# Films with (110) faces and their electron affinity and band gap

The table below lists the electron affinity and band gap of 9 films with (110) faces, all calculated with LAK in VASP. Before these calculations, the structures had been relaxed with a different method, PBE.

```
crystal	crystal structure	film	electron affinity (eV)	band gap (eV)
CdTe(110)	zinc blende	11.7 Å	3.805	1.70
AlAs(110)	zinc blende	16.2 Å	4.061	1.62
MgO(110)	rock salt	13.5 Å	2.437	2.52
InP(110)	zinc blende	10.5 Å	3.921	1.67
Ge5Sn(110)	C2/m	7.9 Å, H-capped	3.224	1.81
NbNO(110)	I4_1md	9.7 Å	4.478	2.08
Al2Ga3N5(110)	–	8 Å, Al at the surface	3.626	1.97
AlSb(110)	zinc blende	17.6 Å	3.920	1.09
Cd3Se2S(110)	Cmc2_1	12.7 Å	4.300	1.94
```

The largest band gap in the table belongs to MgO(110), at 2.52 eV, and the smallest to AlSb(110), at 1.09 eV. Knowing the electron affinity of a crystal in this table tells us little about its band gap.